Computed distance to the site's neighbours and substitution energy of point defects in crystals that contain tin

The following data cover 11 point defects in crystals that contain tin. For each, the table gives the distance to the site's neighbours and substitution energy, calculated with PBE in the unnamed plane-wave code.

```
crystal     crystal structure                             defect  mean distance to neighbours (Å)  substitution energy (eV)
CdCu2SnS4               I-42m          N-doped, cell of 32 atoms                             2.06                      2.49
Si4Ge5Sn                I-4m2          B-doped, cell of 30 atoms                             2.15                      0.86
SiGe2Sn3N8                 Pm         Bi-doped, cell of 42 atoms                             2.20                      2.51
Si2GeSn                   R3m          B-doped, cell of 28 atoms                             2.24                      0.69
SiGe2Sn                    Pm         Co-doped, cell of 24 atoms                             2.29                      1.06
TiSnSe3S                    –  As-doped, sheet, cell of 36 atoms                             2.45                      0.79
Mo6SnS8                   R-3         Cl-doped, cell of 30 atoms                             2.46                     -0.23
Si7Sn                      R3         Ga-doped, cell of 32 atoms                             2.46                     -0.26
Ge3Sn                     R3m         As-doped, cell of 28 atoms                             2.65                      0.06
Si5Ge3Sn6                  Cm         Bi-doped, cell of 28 atoms                             2.92                      0.54
Mg6AlSn                 P-6m2         Ag-doped, cell of 24 atoms                             3.09                     -0.17
```

Among these crystals the substitution energy is highest for Bi-doped SiGe2Sn3N8 and lowest for Ga-doped Si7Sn, with values of 2.51 eV and -0.26 eV. Broadly, the distance to the site's neighbours moves against the substitution energy: a higher substitution energy mostly goes with a smaller distance to the site's neighbours. Compare Bi-doped Si5Ge3Sn6 with Cl-doped Mo6SnS8: the substitution energy of Bi-doped Si5Ge3Sn6 is higher (0.54 eV against -0.23 eV), while its distance to the site's neighbours is larger (2.92 Å against 2.46 Å). This runs against the tendency. Another case that does not follow the tendency involves Ag-doped Mg6AlSn and Ga-doped Si7Sn. With -0.17 eV, the substitution energy of Ag-doped Mg6AlSn is higher than the -0.26 eV of Ga-doped Si7Sn, while the distance to the site's neighbours of Ag-doped Mg6AlSn is larger, 3.09 Å against 2.46 Å.

These energies describe neutral defects, where atoms are exchanged with the pure elements.